Sheets that contain sulfur and their minimum direct gap and mean nearest-neighbour distance

The table lists the minimum direct gap and mean nearest-neighbour distance of 11 sheets that contain sulfur. All values were calculated with PBE+D3(BJ) in GPAW 26.7.0.

| crystal | form | minimum direct gap (eV) | mean nearest-neighbour distance (Å) |
|---|---|---|---|
| PtSeS | parallel, Se over Se | 0.87 | 2.4477 |
| MoS2 | single layer | 1.77 | 2.4025 |
| ScAuSeS | single layer | 0.36 | 2.4779 |
| ReSeS | 2 layers | 1.31 | 2.4141 |
| SnSeS | parallel, Se over Se | 1.20 | 2.6387 |
| CdSnS2 | 2 layers | 0.48 | 2.5448 |
| Ga8Se7S | single layer | 2.17 | 2.4463 |
| Bi4Te2Se3S | 2 layers | 0.45 | 2.9227 |
| MoTeS | 3 layers | 1.05 | 2.5149 |
| WS2 | parallel, S over W | 1.85 | 2.4091 |
| Hf2PS2Cl | single layer | 0.35 | 2.5341 |

The mean nearest-neighbour distance and the minimum direct gap tend to move in opposite directions. A larger mean nearest-neighbour distance mostly goes with a smaller minimum direct gap. One exception is SnSeS. It has a larger mean nearest-neighbour distance than ScAuSeS (2.6387 Å against 2.4779 Å), but a larger minimum direct gap (1.20 eV against 0.36 eV). The largest value of the mean nearest-neighbour distance is 2.9227 Å, for Bi4Te2Se3S. The smallest is 2.4025 Å, for MoS2.